Calculated values of electron affinity, band gap and ionisation energy across films that contain tin

For 14 films that contain tin, we report the electron affinity, band gap and ionisation energy as obtained from calculations with PBEsol, run in GPAW 26.7.0. The crystal structures used here had already been relaxed with PBE before these calculations were run.

```
crystal          crystal structure                    film  electron affinity (eV)  band gap (eV)  ionisation energy (eV)
SnPbSe2(100)                P4/nmm                   4.3 Å                     3.4            1.3                    4.65
SrSnN2(100)                 P4/nmm                   8.0 Å                     3.6            0.2                    3.76
Sn3Te2Se(11-20)              P-3m1                   4.5 Å                     3.6            1.1                    4.68
SiGeSn2(11-20)                 R3m         6.5 Å, H-capped                     3.6            1.1                    4.73
GeSnSb2Te5(010)                 Cm                   6.2 Å                     3.8            0.7                    4.48
CdSnTe3(11-20)                 R3m                   4.4 Å                     3.9            1.1                    4.97
TiSnPb2O6(100)                I4/m                  11.4 Å                     4.0            1.9                    5.90
GeSn2C(11-20)                  R3m                   7.9 Å                     4.0            0.2                    4.16
GeSnTeSe(11-20)                R3m                  19.1 Å                     4.2            0.5                    4.70
Zr2SnO6(010)                     –  8 Å, Sn at the surface                     4.3            1.6                    5.89
HfSnO4(010)                 P2_1/m                   7.0 Å                     4.5            2.8                    7.22
Rb2SnBr6(111)                Fm-3m                  19.1 Å                     4.9            1.3                    6.27
HfSnS4(110)                   Imma                  10.4 Å                     5.2            1.0                    6.25
GeSnO4(010)               P2_12_12                  10.2 Å                     6.2            1.3                    7.48
```

For the 4 crystals that contain oxygen, the mean band gap comes to 1.9 eV, against 0.9 eV for the other entries. Across the table, crystals with a higher ionisation energy tend to have a larger band gap as well, although the trend is not strict.

One departure from this trend is HfSnS4(110): its ionisation energy of 6.25 eV is higher than that of SnPbSe2(100) (4.65 eV), yet its band gap, 1.0 eV, is smaller than the 1.3 eV of SnPbSe2(100). In addition, the data set shows GeSnO4(010) with a higher ionisation energy than TiSnPb2O6(100) (7.48 eV and 5.90 eV, respectively), and GeSnO4(010) still ends up with a smaller band gap, 1.3 eV as opposed to 1.9 eV.